Crystals of space group P-6m2, maximum atomic spin moment and formation energy

The table holds the maximum atomic spin moment and formation energy of 14 crystals of space group P-6m2. All values are my own calculations with PBE, run in VASP.

\begin{tabular}{lrr}
\hline
crystal & max. spin moment of an atom (μB) & formation energy (eV/atom) \\
\hline
MgCo6As3P & 0.00 & -0.401 \\
Ta4Co9Rh3 & 0.00 & -0.292 \\
Sr4Ni3Au6Hg13 & 0.00 & -0.229 \\
Ba5Ni5Sb & 0.00 & -0.160 \\
LiCo6B4 & 0.31 & -0.178 \\
Co7Si4 & 0.87 & -0.359 \\
Zn5Co3Ru2 & 1.10 & 0.066 \\
Co5Pd & 1.77 & 0.061 \\
Mn6SnBi & 1.80 & 0.246 \\
MgMn6Al2GaAs3 & 2.18 & -0.193 \\
Ta3CrFe3Ni9 & 2.49 & -0.184 \\
Ti6CrAlC4 & 2.52 & -0.657 \\
MnMoN2 & 2.80 & -0.313 \\
Sc2Mn2N3Cl3 & 3.85 & -0.833 \\
\hline
\end{tabular}

In this set the formation energy does not follow the maximum atomic spin moment in any clear way. The formation energy ranges from -0.833 eV/atom for Sc2Mn2N3Cl3 to 0.246 eV/atom for Mn6SnBi.